**Comparing minimum optical phonon frequency and mean nearest-neighbour distance across crystals of space group Fd-3m**

The table below gives the minimum optical phonon frequency and mean nearest-neighbour distance for 8 crystals of space group Fd-3m. All numbers come from PBEsol calculations run in SIESTA.

```
crystal,min. optical phonon at Γ (cm⁻¹),mean nearest-neighbour distance (Å)
Zn3O4,88.98,1.966
LiGa,185.21,2.678
LiSi,54.65,2.693
PbS2,24.33,2.704
ZnAu,124.41,2.719
LiAl,282.63,2.744
LiIn,130.66,2.953
NaSb,-113.85,3.289
```

Knowing the minimum optical phonon frequency of a crystal in this table does not help much to guess its mean nearest-neighbour distance. Of the crystals in the table, 4 contain lithium. Their mean minimum optical phonon frequency is 163.29 cm⁻¹. The mean minimum optical phonon frequency of all others is 30.97 cm⁻¹.

The phonon frequencies are collected in the table. A frequency below zero in the table is really an imaginary frequency. It tells us that this form of the structure is not stable.